Crystals of four elements: mean nearest-neighbour distance and density

Below are 10 crystals of four elements. The mean nearest-neighbour distance and density shown for them are PBE results from VASP 6.6.1. The mean atomic mass is given by the composition. The calculations do not produce it.

```json
[
  {"crystal": "SrCaZr2O6", "structure": "Fm-3m", "mean nearest-neighbour distance (Å)": 2.250, "mean atomic mass (u)": 41, "density (g/cm³)": 4.698},
  {"crystal": "Mn3Cu2AuSn2", "structure": "Pm", "mean nearest-neighbour distance (Å)": 2.701, "mean atomic mass (u)": 91, "density (g/cm³)": 9.481},
  {"crystal": "V4Al2CO", "structure": "P-3m1", "mean nearest-neighbour distance (Å)": 2.215, "mean atomic mass (u)": 36, "density (g/cm³)": 5.021},
  {"crystal": "SiGeSn4P8", "structure": "Pm", "mean nearest-neighbour distance (Å)": 2.403, "mean atomic mass (u)": 59, "density (g/cm³)": 3.715},
  {"crystal": "Ba2ZnMoO6", "structure": "Fm-3m", "mean nearest-neighbour distance (Å)": 2.156, "mean atomic mass (u)": 53, "density (g/cm³)": 6.386},
  {"crystal": "NaY2Zn8In", "structure": "Pmm2", "mean nearest-neighbour distance (Å)": 2.741, "mean atomic mass (u)": 70, "density (g/cm³)": 5.971},
  {"crystal": "BaSrMn2O6", "structure": "P6_3/mmc", "mean nearest-neighbour distance (Å)": 2.102, "mean atomic mass (u)": 43, "density (g/cm³)": 5.648},
  {"crystal": "Mg2CdAsP", "structure": "P3m1", "mean nearest-neighbour distance (Å)": 2.685, "mean atomic mass (u)": 53, "density (g/cm³)": 4.170},
  {"crystal": "Sc3AlInN5", "structure": "C2/m", "mean nearest-neighbour distance (Å)": 2.177, "mean atomic mass (u)": 35, "density (g/cm³)": 5.120},
  {"crystal": "La2Al6AuPt", "structure": "Cm", "mean nearest-neighbour distance (Å)": 2.651, "mean atomic mass (u)": 83, "density (g/cm³)": 6.631}
]
```

Now compare the mean nearest-neighbour distance with the mean atomic mass. Crystals whose mean nearest-neighbour distance is larger mostly have a higher mean atomic mass too. This is a tendency, not a strict rule. Compare SrCaZr2O6 with Ba2ZnMoO6. The mean nearest-neighbour distance is 2.250 Å for SrCaZr2O6 and 2.156 Å for Ba2ZnMoO6. The mean atomic mass is 41 u for SrCaZr2O6 and 53 u for Ba2ZnMoO6. So here the trend breaks, since the mean atomic mass of SrCaZr2O6 is lower. Compare Mn3Cu2AuSn2 and Mg2CdAsP. Their mean nearest-neighbour distance is nearly the same, 2.701 Å and 2.685 Å. Their mean atomic mass is clearly different, 91 u and 53 u. NaY2Zn8In has the largest mean nearest-neighbour distance here, 2.741 Å. BaSrMn2O6 has the smallest, 2.102 Å.